For this part of the report, 11 crystals of space group Cmc2_1 were calculated with MACE-MPA-0 in MACE 0.3.16, and their maximum zone-centre phonon frequency without LO shift, shear modulus, mean nearest-neighbour distance and bulk modulus are given in the table. Calculations like these said nothing about whether the crystals can all be made. Some of them have never been more than paper structures.

| crystal | max. phonon at Γ, no LO shift (cm⁻¹) | shear modulus (GPa) | mean nearest-neighbour distance (Å) | bulk modulus (GPa) |
|---|---|---|---|---|
| NiRu3 | 215.96 | 146.62 | 2.617 | 303 |
| ZrMo2N3 | 574.24 | 120.38 | 2.175 | 283 |
| ZrHf3Si4 | 369.91 | 104.12 | 2.566 | 157 |
| AlGaInN3 | 716.17 | 81.77 | 1.948 | 150 |
| La2ZrTiO7 | 850.63 | 44.34 | 2.047 | 116 |
| Al3As2P | 383.55 | 35.82 | 2.414 | 86 |
| Li2PbO3 | 585.06 | 29.21 | 1.999 | 60 |
| LaTaTe4 | 174.67 | 15.41 | 2.826 | 38 |
| Ca2YInSe5 | 266.76 | 17.59 | 2.775 | 36 |
| Ba2MgAs2 | 225.71 | 18.28 | 2.957 | 33 |
| RbKTe3 | 147.16 | 5.75 | 3.189 | 13 |

RbKTe3 came out with the largest mean nearest-neighbour distance, 3.189 Å, and AlGaInN3 with the smallest mean nearest-neighbour distance, 1.948 Å. I found that a larger mean nearest-neighbour distance usually went together with a lower maximum zone-centre phonon frequency without LO shift. An exception to this was La2ZrTiO7: its mean nearest-neighbour distance (2.047 Å) was larger than that of AlGaInN3 (1.948 Å), but its maximum zone-centre phonon frequency without LO shift (850.63 cm⁻¹) was higher than that of AlGaInN3 (716.17 cm⁻¹).